The maximum shift of a host atom, outward shift of the neighbours, maximum gap near the Fermi level and defect formation energy of point defects in crystals that contain phosphorus

For 12 point defects in crystals that contain phosphorus, the maximum shift of a host atom, outward shift of the neighbours, maximum gap near the Fermi level and defect formation energy were calculated with PBEsol using VASP, and the results are collected in the following table.

```
crystal,crystal structure,defect,max. shift of a host atom (Å),mean outward shift of neighbours (Å),max. gap near the Fermi level (eV),defect formation energy (eV)
AlGa2As2P,Imm2,"Ga-on-Al antisite, cell of 30 atoms",0.008,-0.004,1.187,0.28
Al5As3P2,Imm2,"P-on-As antisite (site 1 of 2), cell of 30 atoms",0.064,-0.063,1.281,-0.26
K4ZnAsP,R3m,"P-on-As antisite, cell of 28 atoms",0.067,-0.067,0.870,0.15
Ga8SbAs6P,Pmm2,"P-on-As antisite (site 3 of 3), cell of 32 atoms",0.072,-0.071,0.353,-0.09
AlGaIn2P4,I-4,"In-on-Al antisite, cell of 32 atoms",0.136,0.134,1.342,0.88
LuPO4,I4_1/amd,"O vacancy, cell of 35 atoms",0.177,-0.169,4.299,4.98
Li8P2BrCl,P2/m,"P vacancy (site 2 of 2), cell of 23 atoms",0.195,0.027,0.637,3.43
Al5GaP6,P3m1,"Al-on-P antisite (site 5 of 6), cell of 36 atoms",0.241,0.124,0.565,3.34
Ga4As3P,Amm2,"Ga vacancy (next to 4 As), cell of 31 atoms",0.332,-0.308,0.479,3.02
Al5As2P3,R3m,"P vacancy (site 3 of 3), cell of 29 atoms",0.375,-0.205,0.499,4.03
AlInSbP,Pmm2,"Sb vacancy, cell of 31 atoms",0.694,-0.461,0.392,1.79
MgTi2P2O10,P2_1/c,"P vacancy, cell of 29 atoms",1.101,0.013,1.562,12.45
```

Of the crystals listed, the P vacancy in MgTi2P2O10 has the highest defect formation energy (12.45 eV), while the lowest defect formation energy belongs to the P-on-As antisite in Al5As3P2 (-0.26 eV). The maximum shift of a host atom and the defect formation energy broadly rise together. Where the maximum shift of a host atom is larger, the defect formation energy is usually higher too.

A counterexample is provided by the Sb vacancy in AlInSbP, whose maximum shift of a host atom of 0.694 Å is larger than the 0.177 Å of the O vacancy in LuPO4, while its defect formation energy of 1.79 eV is lower than that of the O vacancy in LuPO4, which is 4.98 eV. The 6 crystals that contain arsenic have a mean defect formation energy of 1.19 eV, while the mean for the remaining crystals is 4.48 eV.

Only neutral defects are treated, and their energies are taken relative to the pure elements with which atoms are exchanged.